For this table I ran VASP with PBE on 21 crystals of space group Pnma and took their formation energy and volume per atom from the output. Keep in mind that the mean atomic mass is not a computed result. It is fixed by the composition.

| crystal | formation energy (eV/atom) | mean atomic mass (u) | volume per atom (Å³) |
|---|---|---|---|
| Sr2CoAg | 0.12 | 85.51 | 29.38 |
| Nd3NiGe2 | −0.73 | 106.11 | 24.69 |
| PrTlFe | 0.09 | 133.71 | 23.86 |
| Dy3NiGe2 | −0.80 | 115.24 | 22.33 |
| Er3CrGe2 | −0.52 | 116.51 | 22.09 |
| Tb3NiSi2 | −0.73 | 98.61 | 22.05 |
| NdNiSn | −0.63 | 107.21 | 21.91 |
| DyNiSn | −0.68 | 113.30 | 20.33 |
| ErCoSn | −0.49 | 114.97 | 19.99 |
| TmNiSn | −0.67 | 115.44 | 19.82 |
| ErNi2Pb | −0.21 | 122.96 | 18.90 |
| ErMnGe | −0.53 | 98.28 | 18.87 |
| ErGaCo | −0.49 | 98.64 | 17.26 |
| NdGaNi2 | −0.47 | 82.84 | 17.08 |
| TbMnSi2 | −0.53 | 67.51 | 16.75 |
| TbYVC2 | −0.31 | 64.56 | 16.70 |
| YGaNi2 | −0.53 | 69.00 | 16.17 |
| YNi5Sn | −0.37 | 71.58 | 14.27 |
| Mn2Al3Si2 | −0.18 | 35.28 | 13.47 |
| ScNi2Cu4 | −0.15 | 59.50 | 13.24 |
| MgNi2P | −0.57 | 43.17 | 12.80 |

I looked for a trend between volume per atom and formation energy, but the values look scattered. For the 4 crystals that contain germanium I get a mean formation energy of −0.65 eV/atom, against −0.40 eV/atom for all the others. Of all the crystals here, Sr2CoAg has the highest formation energy, 0.12 eV/atom, and Dy3NiGe2 the lowest formation energy, −0.80 eV/atom.